For 10 cadmium vacancies, the outward shift of the neighbours and defect formation energy were calculated in VASP at the PBEsol level and are listed below.

\begin{tabular}{lrrrr}
\hline
crystal & crystal structure & defect & mean outward shift of neighbours (Å) & defect formation energy (eV) \\
\hline
Rb2CdCl4 & I4/mmm & Cd vacancy, cell of 34 atoms & 0.0 & 5.278 \\
MgZn4Cd3O8 & P3m1 & Cd vacancy, cell of 31 atoms & 0.1 & 4.697 \\
MgCdS2 & P3m1 & Cd vacancy, cell of 35 atoms & -0.1 & 4.356 \\
Cd2SeS & P3m1 & Cd vacancy (site 2 of 6), cell of 35 atoms & -0.1 & 3.686 \\
ZnCdSeS & R3m & Cd vacancy, cell of 27 atoms & -0.2 & 3.627 \\
Cd6Se5S & P3m1 & Cd vacancy (site 6 of 6), cell of 35 atoms & -0.2 & 3.360 \\
CdHgTeS & P3m1 & Cd vacancy, +0.8\% biaxial strain in the (0001) plane, cell of 35 atoms & -0.4 & 2.142 \\
ScCd3 & P6\_3/mmc & Cd vacancy, cell of 23 atoms & 0.0 & 1.328 \\
MgCd2AsP & P3m1 & Cd vacancy (next to 3 As, 3 Cd and 1 P), cell of 29 atoms & -0.2 & 1.083 \\
Cd2PI & P3m1 & Cd vacancy (4-fold site), cell of 35 atoms & 0.3 & 0.915 \\
\hline
\end{tabular}

Across these crystals, outward shift of the neighbours shows no clear dependence on defect formation energy. At the top of the outward shift of the neighbours range sits the Cd vacancy in Cd2PI with 0.3 Å. At the bottom is the Cd vacancy in CdHgTeS with −0.4 Å. Splitting the table, the 5 crystals that contain sulfur average −0.2 Å in outward shift of the neighbours, while the remaining ones average 0.0 Å.

For these neutral defects, the energies assume exchange of atoms with the pure elements.